Crystals of space group Cmmm: volume per atom and formation energy

Below are the volume per atom and formation energy of 16 crystals of space group Cmmm. Each value comes from a PBE calculation carried out in VASP.

```
crystal       volume per atom (Å³)  formation energy (eV/atom)
RuGeSe4                      22.58                        0.01
NdNiGe4                      19.59                       −0.37
Hf2AlGa                      18.62                       −0.36
Ta3V                         17.20                        0.04
HfTiSi2                      16.16                       −0.47
La3Mn2Ga6Co7                 16.05                       −0.28
TaNb3Ru4                     15.94                       −0.29
NbV                          15.90                        0.07
Ti3Mn                        15.33                       −0.01
Y4Fe13B4                     14.16                       −0.01
YSc2In2N5                    12.87                       −0.92
HfCrN                        12.51                       −0.81
AlNiCu2                      12.26                       −0.17
Zn5Ni4Rh4C4                  11.39                        0.18
Mn2Fe2N                      10.69                       −0.06
Sc2Ni3C6                      8.74                        0.27
```

The formation energy ranges from −0.92 eV/atom for YSc2In2N5 up to 0.27 eV/atom for Sc2Ni3C6. Knowing the volume per atom of one of these crystals tells us little about its formation energy.